# Distance to the site's neighbours, substitution energy and density of states near the Fermi level for zirconium-doped crystals

This table holds distance to the site's neighbours, substitution energy and density of states near the Fermi level of 10 zirconium-doped crystals. None of it is measured. I calculated everything with PBEsol in the unnamed code.

| crystal | crystal structure | defect | mean distance to neighbours (Å) | substitution energy (eV) | DOS within 0.4 eV of the Fermi level (states/eV per atom) |
|---|---|---|---|---|---|
| Nb2Ni | I4/mcm | Zr-doped, cell of 24 atoms | 2.9990 | -0.1 | 1.058 |
| FeNi3 | Cu3Au type | Zr-doped, cell of 32 atoms | 2.5638 | -0.9 | 0.831 |
| Ti5Se4 | I4/m | Zr-doped, cell of 27 atoms | 2.7180 | 0.1 | 0.740 |
| TiSe | NiAs type | Zr-doped, cell of 36 atoms | 2.6385 | -0.2 | 0.602 |
| YGe3 | Cmcm | Zr-doped, cell of 32 atoms | 2.9272 | 0.3 | 0.313 |
| TiTaC2 | R-3m | Zr-doped, cell of 32 atoms | 2.2523 | -0.4 | 0.274 |
| HfTaCN | Cm | Zr-doped, cell of 24 atoms | 2.2780 | 0.0 | 0.256 |
| W4Si5Ge3 | Cm | Zr-doped, cell of 36 atoms | 2.7106 | -0.7 | 0.222 |
| Hf4WC5 | R-3m | Zr-doped, cell of 30 atoms | 2.3105 | 0.1 | 0.197 |
| Ta5NbN6 | Cm | Zr-doped, cell of 24 atoms | 2.2090 | -1.2 | 0.096 |

The density of states near the Fermi level is highest for Zr-doped Nb2Ni, with 1.058 states/eV per atom, and lowest for Zr-doped Ta5NbN6, with 0.096 states/eV per atom. Where the density of states near the Fermi level is higher, the distance to the site's neighbours is mostly larger as well. One exception: Zr-doped FeNi3 has a higher density of states near the Fermi level than Zr-doped YGe3, 0.831 states/eV per atom against 0.313 states/eV per atom, but its distance to the site's neighbours is smaller, 2.5638 Å against 2.9272 Å. Mean density of states near the Fermi level: 0.209 states/eV per atom for the 3 crystals that contain tantalum, 0.566 states/eV per atom for the rest. Neutral defects only. Each energy is for atoms exchanged with the pure elements.